Let us work through a set of 12 point defects in crystals that contain lanthanum. Their distance to the site's neighbours, substitution energy and change in volume per atom were calculated with UPET 0.3.1 at the PET-MAD-S 1.6 level and are listed below.

| crystal | crystal structure | defect | mean distance to neighbours (Å) | substitution energy (eV) | change in volume (%) |
|---|---|---|---|---|---|
| LaAs | rock salt | Sr-doped, cell of 54 atoms | 3.152 | 1.0 | 0.24 |
| LaYZn5Pd5 | P3m1 | Ga-doped, cell of 36 atoms | 2.680 | −0.2 | 0.29 |
| LaBC | I4mm | Ba-doped, cell of 24 atoms | 3.020 | 2.0 | 2.85 |
| LaZnSbS | P4/nmm | Zr-doped, cell of 32 atoms | 2.483 | 2.1 | −1.49 |
| Sr3LaSi8 | R32 | As-doped, cell of 24 atoms | 2.542 | −0.3 | 1.45 |
| LaGa2PtIr | Cmme | Zn-doped, cell of 30 atoms | 2.539 | 0.9 | 0.08 |
| LaAl2Ge2 | P-3m1 | Cd-doped, cell of 30 atoms | 2.693 | 0.1 | 1.28 |
| LaAlNi4 | P-6m2 | Sn-doped, cell of 36 atoms | 2.544 | 0.8 | 1.61 |
| La4InTe3 | I4/mmm | Ga-doped, cell of 32 atoms | 3.165 | −0.4 | −0.50 |
| LaNiAuSn2 | Cmme | Bi-doped, cell of 30 atoms | 2.834 | 0.4 | 0.84 |
| LaB6 | Pm-3m | Ca-doped, cell of 56 atoms | 3.056 | 0.7 | −0.24 |
| La2SeS | P4/mmm | Te-doped, cell of 32 atoms | 3.181 | 1.3 | 2.08 |

There is no obvious tendency linking substitution energy and change in volume per atom among these crystals. Of all the crystals listed, Zr-doped LaZnSbS has the highest substitution energy, 2.1 eV, while Ga-doped La4InTe3 has the lowest, −0.4 eV. All defects here are neutral. Their energies refer to atoms exchanged with the pure elements.